Using PBE+D3(BJ) in SIESTA, we obtain the maximum gap near the Fermi level and maximum atomic spin moment of 16 point defects in crystals that contain oxygen. The table below lists the results. For the structures, we rely on a prior relaxation with PBEsol.

| crystal | crystal structure | defect | max. gap near the Fermi level (eV) | max. spin moment of an atom (μB) |
|---|---|---|---|---|
| Mg3CdO4 | Pm-3m | Mg vacancy, cell of 31 atoms | 1.8 | 0.00 |
| Na4SiO4 | P-1 | Na vacancy (site 1 of 4), cell of 35 atoms | 3.5 | 0.15 |
| LaAl2BiO6 | I-42m | La vacancy, cell of 39 atoms | 2.5 | 0.18 |
| Si3CO8 | C2 | Al-doped, cell of 48 atoms | 5.8 | 0.23 |
| MgZnCd2O4 | Pm | Cd vacancy (site 1 of 2), cell of 31 atoms | 0.8 | 0.29 |
| MgZnO2 | P3m1 | Zn vacancy, cell of 35 atoms | 2.1 | 0.30 |
| Mg3B2O6 | Pnnm | 25% Hg | 2.3 | 0.30 |
| GaInO3 | P6_3/mmc | In vacancy, cell of 29 atoms | 1.6 | 0.34 |
| K2HgO2 | I4/mmm | Al-doped, cell of 25 atoms | 0.9 | 0.40 |
| Mg3Zn5O8 | Pm | N-doped, cell of 32 atoms | 1.3 | 0.46 |
| GaNO4 | I-4 | Ge-doped, cell of 24 atoms | 1.6 | 0.47 |
| In2CdO4 | spinel | Cd vacancy, cell of 27 atoms | 1.0 | 0.48 |
| Ca3SiO5 | R3m | N-doped, cell of 27 atoms | 3.4 | 0.58 |
| Mg2GeSnO6 | R3 | Sn vacancy, cell of 39 atoms | 2.4 | 0.58 |
| Al4SnO8 | C2/m | Al vacancy (4-fold site), cell of 25 atoms | 3.1 | 0.61 |
| Al2GaInO6 | R3 | 8.33% N | 1.9 | 0.62 |

The table shows no clear relation between the maximum gap near the Fermi level and the maximum atomic spin moment. The mean maximum gap near the Fermi level is 4.2 eV among the 3 crystals that contain silicon and 1.8 eV among the others. The maximum gap near the Fermi level ranges from 0.8 eV for the Cd vacancy in MgZnCd2O4 to 5.8 eV for Al-doped Si3CO8.